Comparison of point defects in crystals that contain germanium by maximum atomic spin moment and maximum gap near the Fermi level

The table below lists the maximum atomic spin moment and maximum gap near the Fermi level of 6 point defects in crystals that contain germanium. All values were calculated with PBE in VASP. The crystal structures were relaxed beforehand with PBEsol, a different method from the one used for the values here.

```
crystal	crystal structure	defect	max. spin moment of an atom (μB)	max. gap near the Fermi level (eV)
Zr3GeO8	I-42m	V-doped, cell of 24 atoms	1.024	1.0
Ge3N4	P6_3/m	Ge vacancy, cell of 27 atoms	0.718	1.2
GeO2	P3_221	Ge vacancy, cell of 26 atoms	0.829	1.5
Si2GeN4	Cc	C-doped, cell of 28 atoms	0.340	1.8
SiGeO4	P2_1/c	Ag-doped, cell of 36 atoms	0.369	2.0
Si3Ge3N8	Pm	Ge vacancy (site 1 of 3), cell of 27 atoms	0.676	2.4
```

Crystals with a larger maximum atomic spin moment tend to have a smaller maximum gap near the Fermi level, though the trend has exceptions. The Ge vacancy in Si3Ge3N8 runs against this trend. Its maximum atomic spin moment is larger than that of C-doped Si2GeN4 (0.676 μB against 0.340 μB), yet its maximum gap near the Fermi level is larger (2.4 eV against 1.8 eV).